### Computed effective hole mass, band gap and effective electron mass for crystals that contain titanium

For 7 crystals that contain titanium, the table lists effective hole mass, band gap and effective electron mass. These are calculated values, obtained with r2SCAN in the unnamed code. I should mention that the crystal structures were relaxed beforehand with PBE, not with the method used here. Just to be clear, the mean atomic masses are not computed results but are simply derived from the formulae.

```
crystal,hole mass (mₑ),band gap (eV),mean atomic mass (u),electron mass (mₑ)
TiWO5 (Pmn2_1),2.345,1.50,44.53,0.838
ZrTiN2O (Cc),1.497,1.97,36.62,1.345
NaLaTi4Pb2O12 (P-42m),1.165,2.07,47.99,0.722
ZrTi2Pb3O9 (P4mm),0.631,2.20,63.50,1.028
TiSnPb2O6 (P4mm),0.657,2.51,67.70,0.550
PbTiO3 (I4/m),1.194,2.75,60.61,1.131
Mg4Ti2SiGeO12 (R3),1.638,3.71,24.28,1.712
```

TiWO5 has the largest effective hole mass in the table, at 2.345 mₑ, and ZrTi2Pb3O9 the smallest, at 0.631 mₑ. There is a general tendency for the effective hole mass to be smaller where the mean atomic mass is higher.

TiWO5 goes against this: its mean atomic mass is higher than that of ZrTiN2O (44.53 u against 36.62 u), yet its effective hole mass is larger (2.345 mₑ against 1.497 mₑ). Split the table into the 4 crystals that contain lead and the rest, and the mean effective hole mass is 0.912 mₑ in the first group and 1.827 mₑ in the second.